Calculated quantities: band gap, lattice parameter b, lattice parameter a and density. Set: 11 crystals of space group I2_12_12_1. Method: PBE. Program: GPAW.

| crystal | band gap (eV) | b (Å) | a (Å) | density (g/cm³) |
|---|---|---|---|---|
| LiGaAsCl | 1.212 | 6.01 | 5.9602 | 3.290 |
| SiTeS | 1.163 | 6.43 | 5.7919 | 3.532 |
| AlInAsP | 1.095 | 5.84 | 5.8327 | 4.156 |
| GaCuAsCl | 0.221 | 6.00 | 5.8157 | 4.325 |
| AlAgSeS | 1.439 | 5.96 | 5.8053 | 4.362 |
| GaCuAsF | 0.384 | 6.72 | 5.2752 | 4.381 |
| ZnGeAsP | 0.566 | 5.64 | 5.5967 | 4.612 |
| InCuTeS | 0.000 | 5.95 | 5.9137 | 5.348 |
| GaAuAsCl | 0.232 | 6.66 | 5.9318 | 5.572 |
| ZnSnTeC | 0.000 | 5.48 | 5.3677 | 6.039 |
| GaAuSeS | 0.000 | 5.89 | 5.7727 | 6.585 |

In general, where the density is higher, the band gap is smaller. ZnGeAsP and GaCuAsCl deviate from this tendency. ZnGeAsP has the higher density of the two (4.612 g/cm³ against 4.325 g/cm³), yet its band gap is larger than that of GaCuAsCl (0.566 eV against 0.221 eV). AlAgSeS and SiTeS also run counter to the tendency. Of the two, AlAgSeS has the higher density (4.362 g/cm³ versus 3.532 g/cm³), while its band gap is larger (1.439 eV versus 1.163 eV). GaCuAsCl and AlAgSeS have nearly the same density (4.325 g/cm³ and 4.362 g/cm³) but clearly different band gaps (0.221 eV and 1.439 eV). The 3 crystals that contain copper have a mean band gap of 0.202 eV. The others have a mean of 0.713 eV.

PBE usually underestimates band gaps relative to measurement.